For 9 crystals of four elements, the Young's modulus, longitudinal speed of sound and effective hole mass given here were obtained from PBEsol calculations carried out with GPAW 26.7.0.

```
crystal,Young's modulus (GPa),longitudinal speed of sound (km/s),hole mass (mₑ)
AlInTl2Se4 (I-42m),39.73,2.765,0.5
Li2GaInTe4 (I-4),29.57,3.006,0.4
Cs2NaSbCl6 (Fm-3m),27.58,3.222,2.1
MgCd2HgSe4 (I-42m),40.84,3.519,0.2
MgPbTeSe (R3m),67.59,3.589,0.3
K3NaTe2O6 (P-3),41.47,3.629,1.9
ZnCdHgS3 (P3m1),54.45,4.009,0.2
Al3GaSbAs3 (Pmm2),92.58,5.227,0.2
Al4SbAs2P (I-4),95.44,5.778,0.2
```

There is a general tendency for the effective hole mass to be smaller in crystals whose Young's modulus is higher. The tendency does not hold for every pair. MgPbTeSe has the higher Young's modulus (67.59 GPa against 40.84 GPa for MgCd2HgSe4), yet its effective hole mass of 0.3 mₑ is larger than that of MgCd2HgSe4, at 0.2 mₑ. MgCd2HgSe4 and K3NaTe2O6 have nearly the same Young's modulus, 40.84 GPa and 41.47 GPa, but clearly different values of the effective hole mass, 0.2 mₑ and 1.9 mₑ.